### Effective electron mass and band gap across crystals of two elements

For 10 crystals of two elements, I ran TASK calculations in VASP and collected the effective electron mass and band gap in the table below. The crystal structures were relaxed with HSE06+D3 beforehand, and these calculations use those geometries. The mean atomic mass is not a calculated result. It follows directly from the chemical formula.

```json
[
  {"crystal": "SiSe2", "structure": "CdI2 type", "electron mass (mₑ)": 0.3, "mean atomic mass (u)": 62.0, "band gap (eV)": 1.40},
  {"crystal": "SnS2", "structure": "R-3m", "electron mass (mₑ)": 0.6, "mean atomic mass (u)": 60.9, "band gap (eV)": 2.33},
  {"crystal": "HfS3", "structure": "P2_1/m", "electron mass (mₑ)": 0.6, "mean atomic mass (u)": 68.7, "band gap (eV)": 1.91},
  {"crystal": "PtS2", "structure": "CdI2 type", "electron mass (mₑ)": 0.4, "mean atomic mass (u)": 86.4, "band gap (eV)": 1.11},
  {"crystal": "CO2", "structure": "P4_2/mnm", "electron mass (mₑ)": 2.4, "mean atomic mass (u)": 14.7, "band gap (eV)": 9.39},
  {"crystal": "HfS2", "structure": "CdI2 type", "electron mass (mₑ)": 0.6, "mean atomic mass (u)": 80.9, "band gap (eV)": 2.04},
  {"crystal": "RuO4", "structure": "C2/c", "electron mass (mₑ)": 3.0, "mean atomic mass (u)": 33.0, "band gap (eV)": 3.28},
  {"crystal": "CO2", "structure": "rutile", "electron mass (mₑ)": 2.4, "mean atomic mass (u)": 14.7, "band gap (eV)": 9.39},
  {"crystal": "Al2Se5", "structure": "C2/m", "electron mass (mₑ)": 0.4, "mean atomic mass (u)": 64.1, "band gap (eV)": 2.02},
  {"crystal": "CO2", "structure": "Cmce", "electron mass (mₑ)": 2.0, "mean atomic mass (u)": 14.7, "band gap (eV)": 9.15}
]
```

The band gap and the mean atomic mass tend to move in opposite directions in this table. An exception to this is HfS2 compared with SiSe2. Its band gap is larger (2.04 eV against 1.40 eV), and still its mean atomic mass (80.9 u) is higher than that of SiSe2 (62.0 u). For the 3 crystals that contain carbon, the mean band gap comes to 9.31 eV, compared with 2.01 eV for all other entries.